**Crystals of space group C2/m that contain nickel: minimum optical phonon frequency, longitudinal speed of sound and maximum zone-centre phonon frequency without LO shift**

For 16 crystals of space group C2/m that contain nickel, minimum optical phonon frequency, longitudinal speed of sound and maximum zone-centre phonon frequency without LO shift were calculated with MACE-MPA-0 using MACE. The results are given below.

| crystal | min. optical phonon at Γ (cm⁻¹) | longitudinal speed of sound (km/s) | max. phonon at Γ, no LO shift (cm⁻¹) |
|---|---|---|---|
| Co2NiIrSi8 | 80.44 | 6.42 | 371 |
| Al5Ni | 87.42 | 6.14 | 340 |
| Al7Ni | 61.76 | 6.21 | 323 |
| Fe3Ni8Ru | 115.73 | 6.23 | 271 |
| CoNi4 | 153.17 | 6.30 | 262 |
| MnCoNi6 | 132.01 | 6.04 | 247 |
| Fe4NiPd2Pt | 70.56 | 5.07 | 247 |
| Co4NiPt2 | 80.28 | 5.17 | 241 |
| Fe3Ni2Pt | 118.05 | 5.08 | 235 |
| Fe4NiPtIr2 | 73.64 | 4.83 | 233 |
| FeNi2Pt | 108.35 | 5.01 | 230 |
| FeNiRu2 | 99.20 | 5.94 | 202 |
| In2Ni3Bi2 | 53.52 | 3.15 | 178 |
| NiPtRu2 | 90.81 | 5.52 | 175 |
| NiAg2Hg | 24.66 | 3.12 | 172 |
| Ni3Bi4 | 58.43 | 3.10 | 145 |

The largest value of longitudinal speed of sound is found for Co2NiIrSi8, the smallest for Ni3Bi4. The two values are 6.42 km/s and 3.10 km/s. The data show a tendency for a higher longitudinal speed of sound to go with a higher maximum zone-centre phonon frequency without LO shift.

The tendency does not hold for FeNiRu2 compared with Fe4NiPd2Pt. Although the longitudinal speed of sound of FeNiRu2 is higher (5.94 km/s against 5.07 km/s), its maximum zone-centre phonon frequency without LO shift, 202 cm⁻¹, is lower than the 247 cm⁻¹ of Fe4NiPd2Pt. Co2NiIrSi8 and CoNi4 have nearly the same longitudinal speed of sound (6.42 km/s and 6.30 km/s) but clearly different maximum zone-centre phonon frequencies without LO shift (371 cm⁻¹ and 262 cm⁻¹).